# The minimum optical phonon frequency and effective hole mass of crystals of three elements from calculation

All values in the table were calculated with r2SCAN+rVV10 in VASP 6.6.1 and give the minimum optical phonon frequency and effective hole mass of 15 crystals of three elements.

```json
[
  {"crystal": "W3Te5Se (Cm)", "min. optical phonon at Γ (cm⁻¹)": 33.8, "hole mass (mₑ)": 1.21},
  {"crystal": "TaFeSb (half-Heusler)", "min. optical phonon at Γ (cm⁻¹)": 184.4, "hole mass (mₑ)": 0.91},
  {"crystal": "MoSeS (P-6m2)", "min. optical phonon at Γ (cm⁻¹)": 28.4, "hole mass (mₑ)": 0.81},
  {"crystal": "GaInSe3 (R3m)", "min. optical phonon at Γ (cm⁻¹)": 38.3, "hole mass (mₑ)": 0.69},
  {"crystal": "HfPtS4 (P2/m)", "min. optical phonon at Γ (cm⁻¹)": -67.4, "hole mass (mₑ)": 0.66},
  {"crystal": "GaInS2 (P-6m2)", "min. optical phonon at Γ (cm⁻¹)": 21.8, "hole mass (mₑ)": 0.46},
  {"crystal": "Au4BrN (P-43m)", "min. optical phonon at Γ (cm⁻¹)": 29.2, "hole mass (mₑ)": 0.42},
  {"crystal": "Sc5GaN6 (P-62m)", "min. optical phonon at Γ (cm⁻¹)": -65.4, "hole mass (mₑ)": 0.39},
  {"crystal": "Ga2SeS (P-6m2)", "min. optical phonon at Γ (cm⁻¹)": 21.0, "hole mass (mₑ)": 0.39},
  {"crystal": "TiSiC2 (P3m1)", "min. optical phonon at Γ (cm⁻¹)": 206.5, "hole mass (mₑ)": 0.38},
  {"crystal": "Ge2SeS (Pmn2_1)", "min. optical phonon at Γ (cm⁻¹)": 27.9, "hole mass (mₑ)": 0.35},
  {"crystal": "In2SeS (P-6m2)", "min. optical phonon at Γ (cm⁻¹)": 19.3, "hole mass (mₑ)": 0.28},
  {"crystal": "GeBi2Te4 (R-3m)", "min. optical phonon at Γ (cm⁻¹)": 29.4, "hole mass (mₑ)": 0.17},
  {"crystal": "Pb2SeS (P4/nmm)", "min. optical phonon at Γ (cm⁻¹)": 15.5, "hole mass (mₑ)": 0.14},
  {"crystal": "SnSb2Te4 (R-3m)", "min. optical phonon at Γ (cm⁻¹)": 33.4, "hole mass (mₑ)": 0.12}
]
```

For these crystals, minimum optical phonon frequency and effective hole mass are not clearly related. A pair with similar minimum optical phonon frequency but clearly different effective hole mass is MoSeS (28.4 cm⁻¹, 0.81 mₑ) and Ge2SeS (27.9 cm⁻¹, 0.35 mₑ). The minimum optical phonon frequency is highest for TiSiC2 (206.5 cm⁻¹) and lowest for HfPtS4 (−67.4 cm⁻¹). A negative entry corresponds to an imaginary phonon frequency, and hence to a structure that is not stable in this form.